Here you will find 10 crystals of three elements, each with its volume per atom and density of states near the Fermi level as calculated in VASP 6.6.1 at the revTPSS level.

| crystal | structure | volume per atom (Å³) | DOS within 0.2 eV of the Fermi level (states/eV per atom) |
|---|---|---|---|
| Nb2VC3 | P-3m1 | 10.5 | 0.424 |
| NbRuN2 | P4/mmm | 10.4 | 0.462 |
| Fe3PdN | Pm-3m | 11.2 | 0.739 |
| Mg2ZnPd | P4/mmm | 16.3 | 0.300 |
| CaAl2Ge2 | P-3m1 | 21.4 | 0.120 |
| YCuAs2 | P4/nmm | 18.3 | 0.235 |
| ZrTaC2 | R-3m | 11.9 | 0.284 |
| YNi2Ge2 | I4/mmm | 15.7 | 0.647 |
| GeSn3Pb4 | P2 | 36.8 | 0.190 |
| Fe3Co2Pd | P4/mmm | 11.8 | 0.628 |

The largest volume per atom belongs to GeSn3Pb4, and the smallest to NbRuN2. In general, where the density of states near the Fermi level is higher, the volume per atom is smaller, with some exceptions. YNi2Ge2 does not fit this tendency. Its density of states near the Fermi level is higher than that of Nb2VC3 (0.647 states/eV per atom against 0.424 states/eV per atom), yet its volume per atom is larger (15.7 Å³ against 10.5 Å³). The same break in the trend shows up for Fe3PdN and NbRuN2. Although Fe3PdN has the higher density of states near the Fermi level of the two (0.739 states/eV per atom versus 0.462 states/eV per atom), its volume per atom (11.2 Å³) is larger than that of NbRuN2 (10.4 Å³). Averaged over the 3 crystals that contain germanium, the volume per atom is 24.6 Å³. For the rest it is 12.9 Å³.